Below are the band gap, ionisation energy and mean nearest-neighbour distance of 12 films that contain arsenic. None of these numbers are measured. They come from PBE calculations done in VASP.

| crystal | crystal structure | film | band gap (eV) | ionisation energy (eV) | mean nearest-neighbour distance (Å) |
|---|---|---|---|---|---|
| Al2Ga3AsP4(100) | Imm2 | 3.9 Å | 2.008 | 5.7 | 2.32 |
| Al2Ga2AsP3(010) | Cm | 7.8 Å | 1.698 | 5.6 | 2.36 |
| AlGa2InAs4(11-20) | R3m | 4.1 Å | 1.688 | 5.3 | 2.45 |
| Ga2AsP(100) | C2/m | 6.6 Å | 1.528 | 5.4 | 2.36 |
| MgSiAs2(010) | Pna2_1 | 4.2 Å | 1.398 | 5.5 | 2.36 |
| Ga2InAsP2(100) | Imm2 | 8.1 Å | 1.250 | 5.1 | 2.42 |
| Al3AsP2(100) | Imm2 | 11.8 Å | 1.181 | 5.6 | 2.38 |
| Ga2In3As2P3(100) | Imm2 | 8.3 Å | 1.036 | 5.0 | 2.49 |
| In2AsP(110) | I-42d | 6.4 Å | 0.634 | 5.1 | 2.59 |
| Ga2In2SbAsN2(11-20) | – | 8 Å, Sb at the surface | 0.420 | 4.8 | 2.12 |
| AlGa3As2P2(010) | Cm | 6.0 Å | 0.418 | 5.3 | 2.39 |
| Al2GaSbAs2(11-20) | P3m1 | 6.3 Å | 0.227 | 5.1 | 2.51 |

Looking at the ionisation energy, the range runs from 4.8 eV for Ga2In2SbAsN2(11-20) up to 5.7 eV for Al2Ga3AsP4(100). If you compare band gaps and ionisation energies, the crystals with the larger band gaps mostly also have the higher ionisation energies. The trend does not hold everywhere. AlGa2InAs4(11-20) has a larger band gap than Al3AsP2(100) (1.688 eV vs. 1.181 eV), and still its ionisation energy (5.3 eV) is lower than that of Al3AsP2(100) (5.6 eV). The mean ionisation energy is 5.1 eV for the 5 crystals that contain indium and 5.5 eV for all the others.